Computed lattice parameter c, c-axis Drude plasma energy and volume per atom of crystals of the WC type

The data set covers 12 crystals of the WC type. For each crystal it gives lattice parameter c, c-axis Drude plasma energy and volume per atom, calculated with r2SCAN using the unnamed plane-wave code.

| crystal | c (Å) | c-axis Drude plasma energy (eV) | volume per atom (Å³) |
|---|---|---|---|
| NbAs | 3.459 | 2.4 | 17.6 |
| WC | 2.836 | 3.1 | 10.4 |
| ZrTi | 4.895 | 3.5 | 20.5 |
| CuIr | 4.288 | 4.3 | 13.2 |
| MoGe | 3.553 | 4.3 | 15.8 |
| WSi | 3.487 | 4.5 | 14.8 |
| WGe | 3.551 | 4.7 | 15.8 |
| VS | 3.071 | 5.4 | 13.1 |
| AuRu | 4.645 | 6.8 | 15.5 |
| InAg | 4.589 | 7.4 | 20.6 |
| MoB | 2.975 | 7.9 | 11.3 |
| CuAg | 4.381 | 8.7 | 14.6 |

Where the volume per atom is larger, the lattice parameter c is usually larger too. NbAs and CuAg are one exception to this. The volume per atom of NbAs is larger (17.6 Å³ against 14.6 Å³). Its lattice parameter c is smaller (3.459 Å against 4.381 Å). The volume per atom ranges from 10.4 Å³ for WC to 20.6 Å³ for InAg.